**Films with (110) faces and their electron affinity and band gap**

The calculations used r2SCAN+D3(BJ)-ATM in the unnamed plane-wave code and cover 10 films with (110) faces. For each, the table gives the electron affinity and band gap.

| crystal | crystal structure | film | electron affinity (eV) | band gap (eV) |
|---|---|---|---|---|
| ScInN2(110) | P4/mmm | 9.2 Å | 3.5 | 0.4 |
| CdGeAs2(110) | I-42d | 12.6 Å | 4.4 | 0.9 |
| InAgSe2(110) | I-42d | 10.7 Å | 4.5 | 1.3 |
| Cs2PtBr6(110) | Fm-3m | 11.3 Å | 5.1 | 1.5 |
| Rb2Se(110) | antifluorite | 11.5 Å | 1.4 | 2.0 |
| Mg3Zn2O5(110) | I4/mmm | 6.4 Å | 2.3 | 2.8 |
| C(110) | diamond | 3.8 Å, H-capped | 0.7 | 3.2 |
| HC2N3(110) | Cmc2_1 | 7.7 Å | 3.4 | 3.4 |
| ZrO2(110) | P2_1/c | 10.9 Å | 1.9 | 4.2 |
| KF(110) | rock salt | 15.0 Å | 0.4 | 5.5 |

- The largest electron affinity in the table belongs to Cs2PtBr6(110), at 5.1 eV, and the smallest electron affinity to KF(110), at 0.4 eV.
- There is a tendency for the electron affinity to be smaller where the band gap is larger.
- Cs2PtBr6(110) and ScInN2(110) run against this tendency. Cs2PtBr6(110) has the larger band gap of the two (1.5 eV against 0.4 eV), yet its electron affinity is larger (5.1 eV against 3.5 eV).